Calculated with PET-OMAD-S in UPET, the formation energy, maximum zone-centre phonon frequency without LO shift and elastic constant C44 of 8 crystals of three elements are collected in the table below.

```
crystal           formation energy (eV/atom)  max. phonon at Γ, no LO shift (cm⁻¹)  C44 (GPa)
Ta2Nb2C3 (R3m)                         -0.62                                   693         26
Ti3WN4 (P-3m1)                         -1.38                                   629        156
InB4Sb5 (R3m)                           0.38                                   610          9
Hf3CN2 (I4/mmm)                        -1.69                                   600        135
ZrMoN2 (P4/mmm)                        -1.10                                   521         83
Al2HgS4 (I-4)                          -0.85                                   446         31
Si4Ge5Pb (I-4m2)                        0.10                                   386         18
Ge2SnPb (R3m)                           0.16                                   213         15
```

Where the elastic constant C44 is higher, the formation energy is usually lower. Compare Ti3WN4 with Hf3CN2: the elastic constant C44 is 156 GPa against 135 GPa, while the formation energy is -1.38 eV/atom against -1.69 eV/atom, so Ti3WN4 has the higher formation energy despite the higher elastic constant C44. The highest formation energy in the table belongs to InB4Sb5, at 0.38 eV/atom, and the lowest to Hf3CN2, at -1.69 eV/atom.